## Computed substitution energy, change in volume per atom and distance to the site's neighbours, point defects in crystals that contain silicon

The table below gives calculated substitution energy, change in volume per atom and distance to the site's neighbours for 15 point defects in crystals that contain silicon, obtained with PET-OMat-S as implemented in UPET 0.3.1.

```
crystal	crystal structure	defect	substitution energy (eV)	change in volume (%)	mean distance to neighbours (Å)
TaSiC2	P3m1	Ti-doped, +1.5% biaxial strain in the (0001) plane, cell of 32 atoms	-0.704	-0.45	2.07
LaFeSi	P4/nmm	Ni-doped, cell of 24 atoms	-0.306	-0.73	2.37
HfCoSi	half-Heusler	Ta-doped, cell of 24 atoms	-0.161	-1.12	2.44
SiSn	P3m1	Ga-doped, cell of 24 atoms	-0.106	0.42	2.55
CeCo2Si2	I4/mmm	La-doped, cell of 25 atoms	0.276	1.20	3.13
HfTi3Si4	Pm	Ta-doped, cell of 32 atoms	0.593	-0.88	2.67
Si5Ge3	P-43m	Sb-doped, cell of 64 atoms	0.744	1.01	2.60
Si3C	Imm2	P-doped, cell of 32 atoms	0.829	-0.15	1.95
Si7Ge4Sn	Cm	In-doped, cell of 36 atoms	0.954	1.46	2.56
W2Si3Ge	I4_1md	As-doped, cell of 24 atoms	1.027	0.97	2.70
ZrTiPt2Si2	Pmn2_1	Sn-doped, cell of 24 atoms	1.694	2.91	2.77
CoNiSi4	P4/mmm	In-doped, −1% biaxial strain in the (001) plane, cell of 24 atoms	1.704	3.03	2.47
Si3GeSn2N8	Imm2	B-doped, cell of 28 atoms	2.412	0.80	1.87
Co3Ni2Si10	Immm	Al-doped, cell of 30 atoms	3.167	3.61	2.50
Si2SnN4	P2_1/m	Sb-doped, cell of 28 atoms	5.232	3.93	1.98
```

As a rule, though not without exception, a higher substitution energy is accompanied by a larger change in volume per atom in this set. One counter-example is B-doped Si3GeSn2N8, whose substitution energy of 2.412 eV is higher than the 0.954 eV of In-doped Si7Ge4Sn. Even so, its change in volume per atom is smaller, at 0.80 % compared with 1.46 %. The values of substitution energy span from -0.704 eV (Ti-doped TaSiC2) up to 5.232 eV (Sb-doped Si2SnN4).

Only neutral defects are included. Their energies are for atoms exchanged with the pure elements.